Using PET-MAD-S 1.6 within UPET, we calculated the mean nearest-neighbour distance and surface energy of 8 films with (11-20) faces. The results are collected in the table.

```
crystal          crystal structure   film  mean nearest-neighbour distance (Å)  surface energy (J/m²)
Pb3Te2Se(11-20)              P-3m1  4.6 Å                                2.931                  0.219
InCuSe2(11-20)                 R3m  6.2 Å                                2.429                  0.401
In5As4N(11-20)                 R3m  8.5 Å                                2.466                  0.416
GaAgBrN(11-20)                 R3m  6.7 Å                                2.117                  0.439
MgZnSeS(11-20)                P3m1  6.1 Å                                2.341                  0.541
CaSi2(11-20)                  R-3m  5.8 Å                                2.558                  0.838
Si3C(11-20)                    R3m  6.6 Å                                1.967                  1.048
GaAlN2(11-20)                  R3m  9.4 Å                                1.859                  2.237
```

A higher surface energy is, for the most part, accompanied by a smaller mean nearest-neighbour distance. One departure from the trend concerns CaSi2(11-20) and InCuSe2(11-20): the surface energy of CaSi2(11-20) is higher (0.838 J/m² versus 0.401 J/m²), yet its mean nearest-neighbour distance (2.558 Å) is larger than that of InCuSe2(11-20) (2.429 Å). The 3 crystals that contain selenium have a mean surface energy of 0.387 J/m², compared with 0.996 J/m² for the remaining entries. Among the crystals considered, GaAlN2(11-20) has the highest surface energy (2.237 J/m²), while Pb3Te2Se(11-20) has the lowest (0.219 J/m²).